## Table of crystals of space group P-3m1 with their density of states near the Fermi level, product of resistivity and mean free path and basal-plane phonon-limited resistivity at 300 K

Each row of the table belongs to one of 7 crystals of space group P-3m1 and shows its density of states near the Fermi level, product of resistivity and mean free path and basal-plane phonon-limited resistivity at 300 K, as the unnamed code calculates them with PBEsol.

| crystal | DOS within 0.2 eV of the Fermi level (states/eV per atom) | resistivity × mean free path (×10⁻¹⁶ Ω m²) | basal-plane phonon-limited resistivity at 300 K (μΩ cm) |
|---|---|---|---|
| AlCo2Si2 | 0.29 | 14.0 | 7.5 |
| Sc3Sb2S | 0.35 | 23.5 | 31.0 |
| Ga3Ni2 | 0.27 | 12.8 | 6.4 |
| Y3Sb2S | 0.29 | 27.6 | 31.4 |
| La3Sb2S | 0.37 | 31.3 | 39.4 |
| PtRh | 1.76 | 4.7 | 12.8 |
| CuRh | 1.10 | 6.6 | 10.0 |

The lowest basal-plane phonon-limited resistivity at 300 K belongs to Ga3Ni2 (6.4 μΩ cm), the highest basal-plane phonon-limited resistivity at 300 K to La3Sb2S (39.4 μΩ cm). In most cases, a crystal with a larger product of resistivity and mean free path also shows a higher basal-plane phonon-limited resistivity at 300 K. AlCo2Si2 runs against this tendency: its product of resistivity and mean free path is larger than that of PtRh (14.0 ×10⁻¹⁶ Ω m² against 4.7 ×10⁻¹⁶ Ω m²), yet its basal-plane phonon-limited resistivity at 300 K is lower (7.5 μΩ cm against 12.8 μΩ cm).